The table below lists the minimum direct gap, electron affinity, mean nearest-neighbour distance and surface energy of 6 films that contain nitrogen. All values were calculated with PBEsol in GPAW 26.7.0.

```
crystal,crystal structure,film,minimum direct gap (eV),electron affinity (eV),mean nearest-neighbour distance (Å),surface energy (J/m²)
CsLaCdN2(100),Cmc2_1,3.7 Å,0.664,1.4,2.254,0.448
ScInN2(11-20),P3m1,5.3 Å,1.171,3.6,2.047,1.599
YAl2N3(110),Cmc2_1,10.0 Å,2.071,1.7,1.926,1.752
MgGeN2(11-20),P3m1,11.2 Å,0.655,4.1,1.869,1.167
InN(110),zinc blende,3.5 Å,1.160,4.4,2.046,1.234
GeSnN2(010),Ima2,3.8 Å,1.127,4.1,1.881,1.231
```

The minimum direct gap ranged from 0.655 eV for MgGeN2(11-20) to 2.071 eV for YAl2N3(110). Crystals with a higher surface energy generally also had a larger minimum direct gap. An exception to this tendency was MgGeN2(11-20): its surface energy was higher than that of CsLaCdN2(100) (1.167 J/m² against 0.448 J/m²), yet its minimum direct gap was smaller (0.655 eV against 0.664 eV).